Crystals that contain cadmium and their calculated volume per atom and density

Gathered in the table are 6 crystals that contain cadmium, together with their volume per atom and density as calculated with the unnamed code using PBE.

| crystal | structure | volume per atom (Å³) | density (g/cm³) |
|---|---|---|---|
| Cd3C | Pmmn | 19.2 | 7.539 |
| Mg2CdO3 | C2/m | 11.0 | 5.252 |
| CdSe4 | P-3m1 | 27.4 | 5.192 |
| CdS | Fdd2 | 23.5 | 5.105 |
| Zn2CdTe3 | P6/mmm | 46.0 | 3.766 |
| K2Cd | Pnnm | 54.9 | 1.923 |

In most of these crystals a higher density is matched by a smaller volume per atom, although this holds as a tendency rather than a rule. One pair that goes against it is Cd3C and Mg2CdO3. Although Cd3C has the higher density, 7.539 g/cm³ compared with 5.252 g/cm³, its volume per atom of 19.2 Å³ is larger than the 11.0 Å³ of Mg2CdO3. The larger volume per atom of Cd3C is more than offset by the heavier atoms it contains, with a mean mass of 87.31 u compared with 34.84 u for Mg2CdO3, and this is why Cd3C is the denser of the two. K2Cd has the lowest density in the table, 1.923 g/cm³, whereas that of Cd3C, 7.539 g/cm³, is the highest.